Below are SevenNet-0 values of elastic constant C44 and mean nearest-neighbour distance for 10 crystals of four elements, obtained with SevenNet.

```
crystal              C44 (GPa)  mean nearest-neighbour distance (Å)
Nb4BTe2C (P-3m1)            52                                 2.44
Cs2BaV4O12 (P4/mmm)         10                                 1.94
SrTi2PbO6 (Fm-3m)           93                                 2.14
Al2CuPtRu2 (P4/mmm)         72                                 2.59
HfNbRu2Mo4 (P4/mmm)         38                                 2.75
Ti3SnPb2O9 (P-3m1)          81                                 2.14
CoNiAsP (P-3m1)             38                                 2.32
MgZn2CdO4 (R3m)             24                                 2.02
ZrVNiSi2 (I-4m2)            56                                 2.47
MgZn5Cd2Te8 (P3m1)          11                                 2.72
```

SrTi2PbO6 has the highest elastic constant C44 (93 GPa), Cs2BaV4O12 the lowest (10 GPa). Mean nearest-neighbour distance and elastic constant C44 show no clear relation in this table.